A survey of density of states near the Fermi level and maximum atomic spin moment in crystals that contain iron

For 7 crystals that contain iron, the density of states near the Fermi level and maximum atomic spin moment were calculated with WC, using GPAW 26.7.0. The results are collected in the table that follows. The geometries were not optimised in these calculations but taken from an earlier relaxation with PBE.

```
crystal     structure  DOS within 0.2 eV of the Fermi level (states/eV per atom)  max. spin moment of an atom (μB)
LaFe3Si2       P6/mmm                                                       1.14                              1.26
Fe2As          P4/nmm                                                       0.93                              2.40
Fe2Ni3Pt3        Cmmm                                                       0.82                              3.05
La2Ga4FeNi       Amm2                                                       0.74                              1.90
AlFe2B2          Cmmm                                                       0.43                              1.28
Ca2NbFeO6        Pmm2                                                       0.24                              3.19
Ba2TaFeO6      P4/mmm                                                       0.24                              3.46
```

The table points to an inverse tendency: the density of states near the Fermi level mostly declines as the maximum atomic spin moment grows. The tendency does not hold everywhere. For Fe2As, the maximum atomic spin moment is 2.40 μB, above the 1.28 μB of AlFe2B2, but the density of states near the Fermi level of Fe2As, 0.93 states/eV per atom, is higher than that of AlFe2B2, 0.43 states/eV per atom. Similar maximum atomic spin moments of 1.26 μB and 1.28 μB conceal a clear difference in density of states near the Fermi level between LaFe3Si2 and AlFe2B2: 1.14 states/eV per atom compared with 0.43 states/eV per atom. Among these crystals, Ba2TaFeO6 has the largest maximum atomic spin moment, at 3.46 μB, and LaFe3Si2 the smallest, at 1.26 μB.